### Crystals of four elements, elastic constant C44, volume per atom and shear modulus

The table below gives elastic constant C44, volume per atom and shear modulus for 7 crystals of four elements, all calculated with SevenNet-l3i5 using SevenNet 0.13.0.

| crystal | structure | C44 (GPa) | volume per atom (Å³) | shear modulus (GPa) |
|---|---|---|---|---|
| CsKHCl | P4mm | 5.9 | 34.08 | 8.04 |
| Li3VTe3S | R3m | 5.9 | 29.85 | 2.76 |
| AlTlCdTe4 | I-4 | 14.6 | 35.71 | 11.38 |
| CsLaSb2O7 | P4/mmm | 21.1 | 16.39 | 38.23 |
| Sr2CdSi2O7 | P-42_1m | 22.4 | 15.37 | 28.45 |
| Zn2WGeO6 | R3 | 25.0 | 12.50 | 31.18 |
| BaMnCoAs2 | I-4m2 | 27.6 | 20.62 | 23.47 |

On the whole, shear modulus falls as volume per atom rises in this table, with some exceptions. One exception is AlTlCdTe4: its volume per atom is larger than that of Li3VTe3S (35.71 Å³ against 29.85 Å³), yet its shear modulus is higher (11.38 GPa against 2.76 GPa).

Averaged over the 3 crystals that contain oxygen, the shear modulus is 32.62 GPa, against 11.41 GPa for the rest. The highest shear modulus in the table belongs to CsLaSb2O7 (38.23 GPa), the lowest to Li3VTe3S (2.76 GPa).